All values in the table were calculated with CHGNet 0.3.0+D3(BJ) in the chgnet package and give the maximum zone-centre phonon frequency without LO shift and minimum optical phonon frequency of 7 crystals that contain tungsten.

| crystal | structure | max. phonon at Γ, no LO shift (cm⁻¹) | min. optical phonon at Γ (cm⁻¹) |
|---|---|---|---|
| Sc3Ga3WO12 | R3 | 824.0 | −27 |
| W3MoS8 | P-6m2 | 422.4 | 12 |
| WMoSe4 | P-6m2 | 318.1 | 17 |
| WSe2 | P6_3/mmc | 296.0 | 19 |
| WSeS | P-3m1 | 382.3 | 19 |
| Sc3Al3WO12 | R3 | 868.7 | 86 |
| Sc3In3WO12 | R3 | 766.3 | 91 |

For these crystals, maximum zone-centre phonon frequency without LO shift and minimum optical phonon frequency are not clearly related. For the 3 crystals that contain oxygen, the mean maximum zone-centre phonon frequency without LO shift is 819.7 cm⁻¹, compared with 354.7 cm⁻¹ for the rest. Of all entries, Sc3Al3WO12 has the highest maximum zone-centre phonon frequency without LO shift and WSe2 the lowest maximum zone-centre phonon frequency without LO shift, with 868.7 cm⁻¹ and 296.0 cm⁻¹. In the series Sc3Al3WO12 868.7 cm⁻¹, Sc3Ga3WO12 824.0 cm⁻¹, Sc3In3WO12 766.3 cm⁻¹, one element moves down its group and the maximum zone-centre phonon frequency without LO shift decreases at each step. Phonon frequencies below zero in this table are imaginary frequencies. They indicate that the structure is not stable in this form. Calculations of this kind do not establish that each of these crystals can be prepared, and some are purely hypothetical.